### Crystals that contain hydrogen and their effective electron mass, elastic constant C44 and minimum optical phonon frequency

We ran PBEsol calculations in Quantum ESPRESSO for 10 crystals that contain hydrogen. The table shows the resulting effective electron mass, elastic constant C44 and minimum optical phonon frequency.

| crystal | structure | electron mass (mₑ) | C44 (GPa) | min. optical phonon at Γ (cm⁻¹) |
|---|---|---|---|---|
| BaAlGeH | P3m1 | 0.26 | 43.52 | 109 |
| BaAsH | R3m | 0.39 | 24.82 | 101 |
| Na2InH4ClO4 | P4/nmm | 0.46 | 19.22 | 50 |
| SrH2 | fluorite | 0.47 | 25.62 | 627 |
| BaSrH4 | P4/mmm | 0.49 | 22.18 | 93 |
| AgHF2 | R-3m | 0.55 | 3.77 | 107 |
| Ca2RuH6 | Fm-3m | 0.66 | 39.65 | 188 |
| Sr2RuH6 | Fm-3m | 0.70 | 29.08 | 135 |
| Mg2FeH6 | Fm-3m | 0.87 | 63.09 | 220 |
| BaHF | half-Heusler | 1.60 | 25.70 | 184 |

As a rule, a higher elastic constant C44 comes with a higher minimum optical phonon frequency. There may be exceptions. Not all crystals follow it. BaAlGeH has a higher elastic constant C44 than SrH2, 43.52 GPa versus 25.62 GPa. Its minimum optical phonon frequency, however, is lower: 109 cm⁻¹ versus 627 cm⁻¹.